Calculated surface energy and mean nearest-neighbour distance of films with (010) faces

The following values of surface energy and mean nearest-neighbour distance were obtained from MACE-MPA-0 calculations in MACE for 7 films with (010) faces.

| crystal | crystal structure | film | surface energy (J/m²) | mean nearest-neighbour distance (Å) |
|---|---|---|---|---|
| TaMo(010) | Cmmm | 9.3 Å | 2.7 | 2.75 |
| VNi2(010) | Immm | 5.3 Å | 2.9 | 2.46 |
| HfTiCrN3(010) | Imm2 | 8.6 Å | 1.2 | 2.08 |
| W2Mo(010) | Cmmm | 14.3 Å | 3.7 | 2.71 |
| CoB(010) | Pnma | 6.1 Å | 2.5 | 1.95 |
| Fe3Co(010) | Cmmm | 8.1 Å | 2.4 | 2.44 |
| Al3Ni(010) | Pnma | 3.7 Å | 1.5 | 2.42 |

The table shows a tendency for the mean nearest-neighbour distance to be larger in crystals whose surface energy is higher. One exception concerns CoB(010) and Al3Ni(010). The surface energy is higher for CoB(010) (2.5 J/m²) than for Al3Ni(010) (1.5 J/m²), while the mean nearest-neighbour distance of CoB(010), at 1.95 Å, is smaller than that of Al3Ni(010), at 2.42 Å. Of all crystals listed, W2Mo(010) has the highest surface energy (3.7 J/m²), while HfTiCrN3(010) has the lowest (1.2 J/m²).